**Zinc-doped crystals that contain boron and their calculated distance to the site's neighbours, maximum gap near the Fermi level and change in volume per atom**

This entry collects the distance to the site's neighbours, maximum gap near the Fermi level and change in volume per atom of 10 zinc-doped crystals that contain boron. The values are results of r2SCAN calculations performed with the unnamed plane-wave code.

\begin{tabular}{lrrrrr}
\hline
crystal & crystal structure & defect & mean distance to neighbours (Å) & max. gap near the Fermi level (eV) & change in volume (\%) \\
\hline
LiSiBO4 & I-4 & Zn-doped, cell of 35 atoms & 1.8644 & 6.137 & 5.75 \\
AlBN2 & Pmc2\_1 & Zn-doped, cell of 64 atoms & 1.9605 & 4.675 & 2.09 \\
Al3BN4 & Cmc2\_1 & Zn-doped, cell of 48 atoms & 1.9679 & 4.040 & 0.48 \\
AgBC4N4 & P-43m & Zn-doped, cell of 40 atoms & 1.9875 & 4.367 & 4.82 \\
MgB4 & Pnma & Zn-doped, cell of 40 atoms & 2.0260 & 0.232 & 3.67 \\
YAl3B4O12 & R32 & Zn-doped, cell of 40 atoms & 2.0320 & 5.686 & 2.10 \\
AlAg2BS4 & I-4 & Zn-doped, cell of 40 atoms & 2.2919 & 2.531 & 2.53 \\
CuBS2 & I-42d & Zn-doped, cell of 40 atoms & 2.3088 & 1.840 & 0.49 \\
AlGaBAs3 & P3m1 & Zn-doped, cell of 54 atoms & 2.3845 & 0.482 & -0.33 \\
CuBSe2 & I-42d & Zn-doped, cell of 40 atoms & 2.4358 & 1.668 & 0.80 \\
\hline
\end{tabular}

- The values of maximum gap near the Fermi level lie between 0.232 eV, found for Zn-doped MgB4, and 6.137 eV, found for Zn-doped LiSiBO4.
- Crystals with a larger maximum gap near the Fermi level tend, on the whole, to have a smaller distance to the site's neighbours.
- Compare Zn-doped YAl3B4O12 and Zn-doped Al3BN4: the maximum gap near the Fermi level is larger for Zn-doped YAl3B4O12 (5.686 eV against 4.040 eV), whereas the distance to the site's neighbours of Zn-doped YAl3B4O12 is larger (2.0320 Å against 1.9679 Å). This does not follow the tendency.
- The same irregularity appears in the comparison of Zn-doped CuBS2 with Zn-doped MgB4. Here the maximum gap near the Fermi level of Zn-doped CuBS2 (1.840 eV) is larger than that of Zn-doped MgB4 (0.232 eV), and yet the distance to the site's neighbours of Zn-doped CuBS2 is larger, 2.3088 Å against 2.0260 Å.